# Table of minimum direct gaps for crystals that contain oxygen

The following data cover 14 crystals that contain oxygen. Their minimum direct gaps were calculated with RPBE, using GPAW. All crystal structures were relaxed beforehand with PBEsol. The mean atomic mass requires no calculation, being determined by the formula.

```
crystal     structure  minimum direct gap (eV)  mean atomic mass (u)
Ba2TaBiO6       Fm-3m                     2.61                 76.06
LuTaO4          P-4m2                     2.71                 69.99
Ti2SnPb3O9     P4/mmm                     1.79                 65.34
Hf3SnO8         P-4m2                     2.82                 65.18
Zr2SnPbO6      P4/mmm                     2.10                 60.44
W3MoO12            P4                     0.51                 52.47
BaSrZr2O6        Pmm2                     3.60                 50.34
HfSiGe2O8          C2                     4.57                 39.99
SnSiO4           Cmmm                     2.24                 35.13
SiGe2SnO8          C2                     3.12                 35.00
GeO2           P6_222                     3.44                 34.88
Zr2SiGeO8         I-4                     4.35                 34.26
Mg2ZrTiO6          R3                     3.96                 28.37
SiO2               Cc                     6.48                 20.03
```

The minimum direct gaps and mean atomic masses broadly run in opposite directions: crystals with a larger minimum direct gap mostly show a lower mean atomic mass. The tendency does not hold for Ba2TaBiO6 and W3MoO12. Here the crystal with the larger minimum direct gap, Ba2TaBiO6 (2.61 eV against 0.51 eV), has the higher mean atomic mass (76.06 u against 52.47 u). Taking the 5 crystals that contain silicon separately gives a mean minimum direct gap of 4.15 eV, while the remaining crystals average 2.62 eV. At 6.48 eV, the minimum direct gap of SiO2 is the largest in the table. The minimum direct gap of W3MoO12, at 0.51 eV, is the smallest.